For 13 crystals of space group P4/mmm, the maximum atomic spin moment and density of states near the Fermi level were calculated with AM05 using VASP, and the results are collected below.

| crystal | max. spin moment of an atom (μB) | DOS within 0.2 eV of the Fermi level (states/eV per atom) |
|---|---|---|
| K2FeCuH6 | 1.79 | 0.4 |
| CoPt | 1.81 | 1.1 |
| CoPd | 1.87 | 1.3 |
| K2FeAuH6 | 1.92 | 0.5 |
| Fe3Co2Ni | 2.69 | 1.1 |
| CrInCN | 2.73 | 0.6 |
| FePd | 2.88 | 0.6 |
| FeCoNi5Pd | 2.92 | 1.3 |
| MnFeNi5Pd | 3.23 | 0.8 |
| MnFe2NiPt2 | 3.48 | 0.9 |
| MnFe2CoPt2 | 3.59 | 0.7 |
| Mn2Pd5Pt | 3.77 | 1.0 |
| MnPd | 3.84 | 0.5 |

The maximum atomic spin moment of FePd (2.88 μB) is close to that of FeCoNi5Pd (2.92 μB), yet their density of states near the Fermi level values differ clearly (0.6 states/eV per atom and 1.3 states/eV per atom). Within these crystals, the maximum atomic spin moment gives little guide to the density of states near the Fermi level. The 5 crystals that contain cobalt have a mean density of states near the Fermi level of 1.1 states/eV per atom, the others one of 0.7 states/eV per atom.